Values of effective electron mass, effective hole mass and band gap were computed with RPBE in GPAW 26.7.0 for 18 crystals that contain gallium. They are listed below. The calculations used crystal structures relaxed with PBEsol. The column of mean atomic mass is derived from the formula of each crystal rather than calculated.

\begin{tabular}{lrrrr}
\hline
crystal & electron mass (mₑ) & mean atomic mass (u) & hole mass (mₑ) & band gap (eV) \\
\hline
AlGa2In3As3P3 (Cm) & 0.063 & 69.05 & 0.12 & 0.37 \\
GaInCdTe4 (I-4) & 0.108 & 115.34 & 0.20 & 1.10 \\
AlGaInP3 (P3m1) & 0.145 & 50.74 & 0.26 & 1.28 \\
AlGa3In4P8 (P3m1) & 0.134 & 58.95 & 0.28 & 1.05 \\
AlGa3In2N6 (P31m) & 0.148 & 45.82 & 0.41 & 1.36 \\
GaAlN2 (C2) & 0.248 & 31.18 & 0.48 & 2.28 \\
ScGa3In2N6 (Pm) & 0.263 & 47.32 & 0.59 & 0.65 \\
AlGa2N3 (P6\_3mc) & 0.218 & 34.74 & 0.61 & 2.66 \\
Ga2Se3 (P6\_122) & 0.146 & 75.27 & 0.61 & 1.33 \\
ScAlGa4In2Se12 (P1) & 0.183 & 76.41 & 0.82 & 0.73 \\
LuGa3O6 (Cm) & 0.275 & 48.01 & 1.07 & 2.44 \\
ScGaO3 (P6\_3/mmc) & 0.383 & 32.54 & 1.11 & 3.00 \\
Sc2AlGaO6 (P-6m2) & 0.567 & 28.26 & 1.18 & 3.34 \\
LuGaO3 (P6\_3/mmc) & 0.331 & 58.54 & 1.18 & 2.53 \\
ScAlGa2In2N6 (Cm) & 0.206 & 43.76 & 1.19 & 1.43 \\
Y2AlGaO6 (P-6m2) & 0.468 & 37.05 & 1.20 & 3.13 \\
GaBiO3 (P6\_3/mmc) & 0.316 & 65.34 & 1.29 & 1.51 \\
ScAl2GaO6 (R3) & 0.469 & 26.46 & 1.70 & 4.86 \\
\hline
\end{tabular}

Crystals with a larger effective electron mass mostly also have a larger effective hole mass. This does not hold for LuGa3O6 and ScAlGa2In2N6: LuGa3O6 has the larger effective electron mass of the two, 0.275 mₑ compared with 0.206 mₑ, while its effective hole mass of 1.07 mₑ is smaller than the 1.19 mₑ of ScAlGa2In2N6. The largest effective electron mass in the table is that of Sc2AlGaO6, 0.567 mₑ, and the smallest is that of AlGa2In3As3P3, 0.063 mₑ.